**Mean nearest-neighbour distance and density calculated for crystals of space group I4/mmm**

Calculations with MACE-MPA-0 in MACE provided the mean nearest-neighbour distance and density of the 15 crystals of space group I4/mmm listed here. The mean atomic mass is derived from the composition and does not depend on the calculations.

```
crystal,mean atomic mass (u),mean nearest-neighbour distance (Å),density (g/cm³)
CrCd2O4,49,2.00,6.604
GeSn3Se4,93,2.94,5.852
NaYBi,107,3.11,6.141
AgHg4Pd4,148,2.84,13.395
Pb4As2O,142,2.69,8.916
CeNi2Si2,63,2.49,6.673
CuAu2,152,2.71,15.697
SmCo2Ge2,83,2.50,8.409
TaGa2Ag,107,2.87,10.536
Ti2Pb3O7,69,2.15,8.357
HfTa2O6,71,2.17,11.091
Al8Co,31,2.67,3.324
BaPd2As2,100,2.77,7.668
Co3Cu,60,2.51,8.912
In2CuO4,51,2.09,7.126
```

As a tendency, the mean atomic mass is higher for the crystals with a larger mean nearest-neighbour distance. The tendency fails for Al8Co and Ti2Pb3O7. Although Al8Co has the larger mean nearest-neighbour distance, 2.67 Å against 2.15 Å, its mean atomic mass of 31 u is lower than the 69 u of Ti2Pb3O7. For Pb4As2O and Al8Co, the mean nearest-neighbour distance is 2.69 Å and 2.67 Å, nearly the same, whereas the mean atomic mass is 142 u and 31 u. The largest mean nearest-neighbour distance belongs to NaYBi (3.11 Å). The smallest belongs to CrCd2O4 (2.00 Å).